# Exercise: comparing minimum direct gaps across crystals of space group P3m1

Here we look at 18 crystals of space group P3m1. Their minimum direct gaps were calculated with GLLB-SC, using GPAW, and are collected in the table. These calculations start from structures that had already been relaxed with PBEsol. The mean atomic mass in the table is simply derived from the formula of each crystal.

<table>
<tr><th>crystal</th><th>minimum direct gap (eV)</th><th>mean atomic mass (u)</th></tr>
<tr><td>AlB2N3</td><td>6.312</td><td>15.10</td></tr>
<tr><td>Al2GaN3</td><td>4.814</td><td>27.62</td></tr>
<tr><td>Mg3Zn5O8</td><td>3.222</td><td>32.99</td></tr>
<tr><td>Mg2Zn2SeS3</td><td>3.318</td><td>44.32</td></tr>
<tr><td>Mg4TeSeS2</td><td>3.221</td><td>45.99</td></tr>
<tr><td>YGaN2</td><td>2.372</td><td>46.66</td></tr>
<tr><td>ZnS</td><td>3.759</td><td>48.72</td></tr>
<tr><td>Al2GaAs2P</td><td>2.380</td><td>50.75</td></tr>
<tr><td>Al3SbAs2</td><td>1.624</td><td>58.76</td></tr>
<tr><td>MgZnSe2</td><td>2.944</td><td>61.91</td></tr>
<tr><td>AlIn3P4</td><td>2.115</td><td>61.92</td></tr>
<tr><td>MgCdTeS</td><td>1.571</td><td>74.09</td></tr>
<tr><td>Mg2Pb2SeS3</td><td>3.207</td><td>79.77</td></tr>
<tr><td>CaMgTe2</td><td>4.571</td><td>79.90</td></tr>
<tr><td>MgZn2Te3</td><td>2.286</td><td>89.64</td></tr>
<tr><td>Sr3GeTe</td><td>1.556</td><td>92.62</td></tr>
<tr><td>ZnCd7Se8</td><td>1.506</td><td>92.75</td></tr>
<tr><td>Pb3TeSeS</td><td>1.040</td><td>143.37</td></tr>
</table>

Here the mean atomic mass and the minimum direct gap tend to move in opposite directions. Not every pair follows this. Although CaMgTe2 has a higher mean atomic mass than YGaN2 (79.90 u against 46.66 u), its minimum direct gap is larger (4.571 eV against 2.372 eV). Another exception is found when we compare Mg2Pb2SeS3 with Al3SbAs2. The mean atomic mass of Mg2Pb2SeS3 is higher, 79.77 u against 58.76 u, but its minimum direct gap is larger: 3.207 eV for Mg2Pb2SeS3 and 1.624 eV for Al3SbAs2. The 3 crystals that contain nitrogen have a mean minimum direct gap of 4.499 eV. The others have a mean of 2.555 eV.